## Debye temperature, Poisson's ratio and longitudinal speed of sound of crystals that contain barium

Each row of the table belongs to one of 14 crystals that contain barium and gives Debye temperature, Poisson's ratio and longitudinal speed of sound, calculated with PET-MAD-S 1.6 in UPET 0.3.1.

```json
[
  {"crystal": "Ba2CaMoO6 (Fm-3m)", "elastic Debye temperature (K)": 459.9, "Poisson's ratio": 0.2600, "longitudinal speed of sound (km/s)": 5.98},
  {"crystal": "BaAlGe (P-6m2)", "elastic Debye temperature (K)": 301.3, "Poisson's ratio": 0.2129, "longitudinal speed of sound (km/s)": 4.62},
  {"crystal": "BaCl2 (fluorite)", "elastic Debye temperature (K)": 196.4, "Poisson's ratio": 0.3233, "longitudinal speed of sound (km/s)": 3.69},
  {"crystal": "Ba3CdF8 (Pm-3m)", "elastic Debye temperature (K)": 259.8, "Poisson's ratio": 0.3546, "longitudinal speed of sound (km/s)": 4.28},
  {"crystal": "BaPH (R3m)", "elastic Debye temperature (K)": 270.9, "Poisson's ratio": 0.2485, "longitudinal speed of sound (km/s)": 4.11},
  {"crystal": "Ba2HI2F (P-4m2)", "elastic Debye temperature (K)": 186.5, "Poisson's ratio": 0.2605, "longitudinal speed of sound (km/s)": 3.04},
  {"crystal": "Ba2Li2CS (P-6m2)", "elastic Debye temperature (K)": 271.6, "Poisson's ratio": 0.2645, "longitudinal speed of sound (km/s)": 4.05},
  {"crystal": "BaCaSi4 (C222_1)", "elastic Debye temperature (K)": 329.7, "Poisson's ratio": 0.2906, "longitudinal speed of sound (km/s)": 5.22},
  {"crystal": "BaSb2 (P6/mmm)", "elastic Debye temperature (K)": 144.5, "Poisson's ratio": 0.3489, "longitudinal speed of sound (km/s)": 2.98},
  {"crystal": "BaSO4 (Cmcm)", "elastic Debye temperature (K)": 267.0, "Poisson's ratio": 0.3503, "longitudinal speed of sound (km/s)": 4.26},
  {"crystal": "BaIn2P2 (P6_3/mmc)", "elastic Debye temperature (K)": 271.0, "Poisson's ratio": 0.2465, "longitudinal speed of sound (km/s)": 4.30},
  {"crystal": "Ba2SnAs2 (Cmc2_1)", "elastic Debye temperature (K)": 190.3, "Poisson's ratio": 0.2750, "longitudinal speed of sound (km/s)": 3.32},
  {"crystal": "CsRbBa2I6 (Pmn2_1)", "elastic Debye temperature (K)": 107.4, "Poisson's ratio": 0.2898, "longitudinal speed of sound (km/s)": 2.17},
  {"crystal": "BaI2 (fluorite)", "elastic Debye temperature (K)": 111.0, "Poisson's ratio": 0.3608, "longitudinal speed of sound (km/s)": 2.57}
]
```

A tendency is clear: where the longitudinal speed of sound is higher, the Debye temperature is mostly higher too. Against the trend, the Debye temperature of Ba3CdF8 (259.8 K) is lower than that of Ba2Li2CS (271.6 K), even though the longitudinal speed of sound of Ba3CdF8 is higher, 4.28 km/s against 4.05 km/s.